This entry covers 18 crystals of space group I4/mmm. Their minimum direct gaps were calculated with PBE, using SIESTA 5.4.2. The column of mean atomic mass comes from the formula, not from the calculations.

| crystal | mean atomic mass (u) | minimum direct gap (eV) |
|---|---|---|
| Sr2HfO4 | 59.68 | 3.79 |
| Hf2Pb3O7 | 90.88 | 2.11 |
| K2La2Zr3O10 | 46.45 | 3.19 |
| Li2MgNb2O7 | 28.00 | 2.04 |
| Sc3In2N5 | 43.45 | 0.38 |
| CaC2 | 21.37 | 2.32 |
| Li3PO4 | 14.47 | 2.78 |
| MgC2 | 16.11 | 3.33 |
| Sr3Ti2O7 | 39.22 | 2.18 |
| BaO2 | 56.44 | 2.40 |
| Pb5Te4S | 157.85 | 0.54 |
| Li3AsO4 | 19.97 | 1.59 |
| Ba2ZnN2 | 73.61 | 0.63 |
| Ca2ZnN2 | 34.71 | 0.87 |
| Sr3Hf2O7 | 60.99 | 3.86 |
| Mg2ZnN2 | 28.40 | 0.52 |
| Mg2SiO4 | 20.10 | 4.16 |
| SrLi2Nb2O7 | 33.28 | 1.97 |

No clear link between mean atomic mass and minimum direct gap appears here. The minimum direct gap ranges from 0.38 eV for Sc3In2N5 to 4.16 eV for Mg2SiO4.